Point defects in crystals that contain vanadium: maximum atomic spin moment and maximum gap near the Fermi level

Using the unnamed code with r2SCAN, we calculated the maximum atomic spin moment and maximum gap near the Fermi level for 10 point defects in crystals that contain vanadium. The table shows what came out. Before these calculations, the structures were relaxed with a different method, PBEsol.

| crystal | crystal structure | defect | max. spin moment of an atom (μB) | max. gap near the Fermi level (eV) |
|---|---|---|---|---|
| Na3VO4 | I-42m | H interstitial, +2.4% biaxial strain in the (001) plane, cell of 33 atoms | 0.592 | 2.988 |
| Hf2TiVO8 | Pm | O vacancy (site 6 of 8), cell of 23 atoms | 0.740 | 2.305 |
| Lu2NbVO8 | I-4 | Eu-doped, cell of 24 atoms | 5.941 | 2.053 |
| TaVAl2O8 | Cm | O vacancy (site 5 of 8), cell of 35 atoms | 0.688 | 1.860 |
| NaV3O8 | P2_1/m | O vacancy (site 6 of 8), cell of 47 atoms | 0.706 | 1.528 |
| NbVO5 | Cc | Cl-doped, cell of 28 atoms | 0.555 | 1.468 |
| HfTiV2O8 | Cm | V vacancy (5-fold site), cell of 35 atoms | 0.579 | 1.340 |
| Ta3VO10 | Pm | 2.5% N | 0.612 | 1.094 |
| LuV4AgO12 | P-1 | O vacancy (site 6 of 6), cell of 35 atoms | 1.083 | 0.699 |
| Li2V2MnFeO8 | C2/m | O vacancy (next to 1 Li, 1 Mn and 1 V), cell of 41 atoms | 3.946 | 0.506 |

The maximum gap near the Fermi level does not follow the maximum atomic spin moment in any obvious direction for this set. The largest maximum gap near the Fermi level belongs to the H interstitial in Na3VO4 (2.988 eV). The smallest maximum gap near the Fermi level belongs to the O vacancy in Li2V2MnFeO8 (0.506 eV).